For this table we took 9 crystals that contain arsenic and ran PBEsol calculations in VASP 6.6.1 to get their formation energy and volume per atom.

```
crystal       structure  formation energy (eV/atom)  volume per atom (Å³)
In4SbAsP2         P-4m2                       −0.14                  28.3
Al3B2Sb3As2         R3m                        0.19                  22.4
KCuAs          P6_3/mmc                       −0.19                  24.4
Mg4Ag4SbAs3       P-43m                       −0.23                  20.5
Mg3Ni3As4         P-43m                       −0.30                  18.1
V2AsP              Amm2                       −0.71                  13.8
YRhAs            I4_1md                       −1.11                  19.4
Al2In5Sb2As5        R3m                       −0.18                  28.4
AlGa2As3             Cc                       −0.35                  22.8
```

When we lined up formation energy against volume per atom, the crystals with a higher formation energy mostly had a larger volume per atom too, though not in every case. An exception we marked was Al3B2Sb3As2. Its formation energy of 0.19 eV/atom was higher than the −0.19 eV/atom of KCuAs, but its volume per atom of 22.4 Å³ came out smaller than the 24.4 Å³ of KCuAs. Among the 4 crystals that contain antimony, the average volume per atom was 24.9 Å³, against 19.7 Å³ among all the others.